We used the unnamed code with PBE to calculate the lattice parameter c and formation energy of 6 crystals of space group Pbam. The table shows what came out.

| crystal | c (Å) | formation energy (eV/atom) |
|---|---|---|
| LuRuB4 | 3.504 | -0.630 |
| Nb2Pd3Te8 | 3.847 | -0.422 |
| Nb2Pd3Se8 | 3.613 | -0.642 |
| Zn2SnO4 | 3.302 | -1.467 |
| Cd2SiO4 | 2.941 | -1.613 |
| Nb2Pd3S8 | 3.482 | -0.726 |

- Most of the time, the crystals whose lattice parameter c is larger are also the ones whose formation energy is higher.
- One case that goes against this is Nb2Pd3Se8 compared with LuRuB4. With a lattice parameter c of 3.613 Å against 3.504 Å, Nb2Pd3Se8 has the larger lattice parameter c, but its formation energy of -0.642 eV/atom is lower than the -0.630 eV/atom of LuRuB4.
- We split the table into the 3 crystals that contain niobium and the others. The mean formation energy is -0.597 eV/atom for the first group and -1.237 eV/atom for the second.